All values below come from r2SCAN calculations in VASP 6.6.1 and give the electron affinity, mean nearest-neighbour distance and minimum direct gap of 9 films that contain caesium.

| crystal | crystal structure | film | electron affinity (eV) | mean nearest-neighbour distance (Å) | minimum direct gap (eV) |
|---|---|---|---|---|---|
| Cs2Te3(110) | Cmc2_1 | 20.6 Å | 3.18 | 3.209 | 0.93 |
| CsAuBr3(100) | I4/mmm | 15.3 Å | 5.25 | 2.741 | 1.17 |
| Cs2SnBr6(111) | Fm-3m | 18.7 Å | 4.59 | 2.898 | 1.95 |
| CsLuS2(11-20) | R-3m | 8.1 Å | 1.54 | 2.811 | 2.87 |
| Cs2PtF6(110) | Fm-3m | 9.5 Å | 4.05 | 2.208 | 2.91 |
| CsTlICl(110) | P4mm | 6.8 Å | 1.31 | 3.117 | 3.88 |
| Cs2MgCdBr6(10-10) | P-3m1 | 6.6 Å | 1.90 | 2.884 | 4.18 |
| Cs2IBr(110) | P4/mmm | 9.3 Å | 1.02 | 3.770 | 4.28 |
| CsCl(001) | rock salt | 3.5 Å | 0.73 | 3.503 | 5.20 |

At the top in minimum direct gap stands CsCl(001) with 5.20 eV, at the bottom Cs2Te3(110) with 0.93 eV. Crystals with a larger electron affinity tend to have a smaller minimum direct gap. Exceptions exist, among them Cs2SnBr6(111) and Cs2Te3(110). The electron affinity of Cs2SnBr6(111) is larger (4.59 eV versus 3.18 eV), while its minimum direct gap is larger (1.95 eV versus 0.93 eV).